Crystals that contain lanthanum and their c-axis product of resistivity and mean free path and bulk modulus

The following table gathers calculated c-axis product of resistivity and mean free path and bulk modulus for 9 crystals that contain lanthanum. The calculations were performed in the unnamed plane-wave code at the PBEsol level.

```
crystal   structure  c-axis product of resistivity and mean free path (×10⁻¹⁶ Ω m²)  bulk modulus (GPa)
LaHfN2         R-3m                                                            15.5              197.92
LaZrN2         R-3m                                                            12.8              193.81
LaMo2B2      I4/mmm                                                            58.6              115.30
LaSiGe     P6_3/mmc                                                            12.4               74.54
LaAl2As2      P-3m1                                                            17.8               67.34
LaGaRu       P4/nmm                                                            26.0               65.74
La2CuAu      P4/mmm                                                            12.8               64.36
LaRuC        P4/nmm                                                            11.8               63.55
LiLaSi     P6_3/mmc                                                            72.1               58.46
```

Knowing the bulk modulus of a crystal in this set would tell one little about its c-axis product of resistivity and mean free path. At 197.92 GPa, the bulk modulus of LaHfN2 is the highest in the table, whereas that of LiLaSi, at 58.46 GPa, is the lowest.